The table below summarises the density and Young's modulus of 10 crystals that contain lead. All values were obtained from SevenNet-0 calculations performed in SevenNet.

| crystal | structure | density (g/cm³) | Young's modulus (GPa) |
|---|---|---|---|
| Cs2HgPbBr6 | P4/mmm | 4.778 | 20.56 |
| CsNaPb2F6 | R3 | 5.475 | 24.54 |
| SrRu2PbO6 | Imm2 | 7.806 | 98.42 |
| Ba2TiPbO6 | Amm2 | 6.793 | 138.41 |
| Ca2SnPbO6 | P4/mmm | 5.817 | 164.21 |
| Ga2AuPb2 | Aea2 | 9.989 | 15.10 |
| Cs4Sn3PbF12 | Im-3m | 4.880 | 42.70 |
| Li4AuPd3Pb4 | C222 | 8.832 | 13.38 |
| Ba4Sn3PbO12 | Im-3m | 7.154 | 187.61 |
| CaPbB4C4 | I422 | 4.848 | 103.50 |

No clear relationship between the Young's modulus and the density emerges from this table. Values of the Young's modulus range from 13.38 GPa for Li4AuPd3Pb4 to 187.61 GPa for Ba4Sn3PbO12.

Whether all of these crystals can actually be prepared is not addressed by calculations of this type, and several exist only in theory.